The table lists distance to the site's neighbours and change in volume per atom for 9 antimony-doped crystals, all calculated with PBEsol in GPAW.

```
crystal    crystal structure                                                               defect  mean distance to neighbours (Å)  change in volume (%)
MnSe                    R-3m                                           Sb-doped, cell of 28 atoms                           2.7309                  0.44
Si3Ge5Sn2                R3m                                           Sb-doped, cell of 30 atoms                           2.6992                  1.94
Se                    P3_121   Sb-doped, −1% biaxial strain in the (0001) plane, cell of 27 atoms                           2.6698                  0.86
Ge                  P6_3/mmc                                           Sb-doped, cell of 32 atoms                           2.6422                  2.09
K2Se3                     Cc                                           Sb-doped, cell of 30 atoms                           2.5801                  1.68
Si                      R-3m  Sb-doped, −2.4% biaxial strain in the (111) plane, cell of 32 atoms                           2.5390                  1.10
WSiC2                 P6_3mc                                           Sb-doped, cell of 32 atoms                           2.1080                  2.34
Si3N4                  I-43d                                           Sb-doped, cell of 28 atoms                           2.0744                  4.85
Si3Ge3N8                  Pm                                           Sb-doped, cell of 28 atoms                           2.0549                  3.94
```

There is a general tendency here for a larger distance to the site's neighbours to go with a smaller change in volume per atom. Against the trend, Sb-doped Si3Ge5Sn2 has a change in volume per atom of 1.94 %, larger than the 1.10 % of Sb-doped Si, even though its distance to the site's neighbours of 2.6992 Å is larger than the 2.5390 Å of Sb-doped Si.

For the 3 entries that contain selenium, the mean change in volume per atom comes to 0.99 %, against 2.71 % for the others. Sb-doped Si3N4 has the largest change in volume per atom, at 4.85 %. Sb-doped MnSe has the smallest, at 0.44 %.